## Mean nearest-neighbour distance, density and formation energy of crystals that contain cadmium

Values of mean nearest-neighbour distance, density and formation energy for 9 crystals that contain cadmium follow. They were calculated with PBEsol in Quantum ESPRESSO. Mean atomic masses follow from the formulas, not from the calculations.

```
crystal     structure  mean nearest-neighbour distance (Å)  density (g/cm³)  formation energy (eV/atom)  mean atomic mass (u)
InCdSbSe          R3m                               2.6921            5.659                      -0.286                106.99
MgCdHg2Te4         Pc                               2.8051            6.337                      -0.345                131.04
Zn2Cd          P6/mmm                               2.6602            7.965                       0.116                 81.06
HfCdSeO2       P4/mmm                               2.3158            7.572                      -1.839                 80.37
Cd2HgSe2S        Imm2                               2.5897            6.244                      -0.438                102.57
Ca2AlCd2As        P-6                               2.8714            4.887                      -0.521                 67.81
Cd3Ag2         P4/mmm                               2.8828            9.899                      -0.052                110.59
MgCdSeS          Pmm2                               2.5050            4.061                      -0.946                 61.94
TiCdSeO2       P4/mmm                               2.2101            5.854                      -1.679                 54.25
```

The largest mean nearest-neighbour distance belongs to Cd3Ag2, at 2.8828 Å. The smallest mean nearest-neighbour distance belongs to TiCdSeO2, at 2.2101 Å. Where the mean nearest-neighbour distance is larger, the formation energy is mostly higher as well. Compared with Zn2Cd, Ca2AlCd2As has the larger mean nearest-neighbour distance (2.8714 Å against 2.6602 Å), yet its formation energy of -0.521 eV/atom is lower than the 0.116 eV/atom of Zn2Cd.